This table gives density, band gap and formation energy for 8 crystals that contain oxygen. None of these values are measured. They come from PBEsol calculations carried out in VASP. No calculation was needed for the mean atomic mass, since it follows from the formula.

```json
[
  {"crystal": "PtWO4 (Cmmm)", "density (g/cm³)": 10.873, "band gap (eV)": 0.00, "mean atomic mass (u)": 74, "formation energy (eV/atom)": -1.34},
  {"crystal": "MgBi2O6 (Pmn2_1)", "density (g/cm³)": 7.419, "band gap (eV)": 0.26, "mean atomic mass (u)": 60, "formation energy (eV/atom)": -1.23},
  {"crystal": "Ga2PbO4 (Ama2)", "density (g/cm³)": 6.472, "band gap (eV)": 3.43, "mean atomic mass (u)": 59, "formation energy (eV/atom)": -1.73},
  {"crystal": "ScIn3O6 (P-3m1)", "density (g/cm³)": 6.124, "band gap (eV)": 1.15, "mean atomic mass (u)": 49, "formation energy (eV/atom)": -2.05},
  {"crystal": "LiAgO (half-Heusler)", "density (g/cm³)": 5.809, "band gap (eV)": 0.00, "mean atomic mass (u)": 44, "formation energy (eV/atom)": -0.68},
  {"crystal": "Li8SnPbO8 (Amm2)", "density (g/cm³)": 4.390, "band gap (eV)": 1.86, "mean atomic mass (u)": 28, "formation energy (eV/atom)": -1.80},
  {"crystal": "SnSiO4 (Cc)", "density (g/cm³)": 3.507, "band gap (eV)": 2.99, "mean atomic mass (u)": 35, "formation energy (eV/atom)": -2.10},
  {"crystal": "KZr2AlO6 (Amm2)", "density (g/cm³)": 3.172, "band gap (eV)": 3.27, "mean atomic mass (u)": 34, "formation energy (eV/atom)": -2.88}
]
```

The formation energy is highest for LiAgO (-0.68 eV/atom) and lowest for KZr2AlO6 (-2.88 eV/atom). Crystals with a higher formation energy mostly have a smaller band gap, though this is a tendency and not a strict rule. The trend does not hold for Ga2PbO4 and ScIn3O6. The formation energy is -1.73 eV/atom for Ga2PbO4 and -2.05 eV/atom for ScIn3O6, while the band gap is 3.43 eV and 1.15 eV respectively, so the band gap of Ga2PbO4 is larger. The band gaps here come from PBEsol, which usually gives smaller values than measurement.